### Data set: net spin moment per atom and work function of films that contain manganese

The table below collects the net spin moment per atom and work function for 8 films that contain manganese. Every value comes from an LDA calculation carried out in SIESTA. The crystal structures used here had already been relaxed with PBEsol before these calculations were run.

| crystal | crystal structure | film | net moment per atom (μB) | work function (eV) |
|---|---|---|---|---|
| CsMn2P2(101) | I4/mmm | 3.6 Å | 1.253 | 4.00 |
| Mn2Sb(100) | P4/nmm | 3.9 Å | 2.223 | 4.28 |
| NbMnP(010) | Pnma | 5.4 Å | 0.588 | 4.23 |
| Mn2AlW(110) | Heusler | 8.3 Å | 0.451 | 4.81 |
| MnNi3(111) | Cu3Au type | 8.1 Å | 1.202 | 4.92 |
| MnCoAs(100) | Pmm2 | 12.4 Å | 0.979 | 4.21 |
| Mn3Sn(0001) | P6_3/mmc | 4.2 Å | 1.747 | 4.63 |
| Mn2Ga5(100) | P4/mbm | 8.7 Å | 0.660 | 4.29 |

The work functions do not follow the net spin moments per atom in any clear way across this set. The net spin moment per atom is largest for Mn2Sb(100), with 2.223 μB, and smallest for Mn2AlW(110), with 0.451 μB.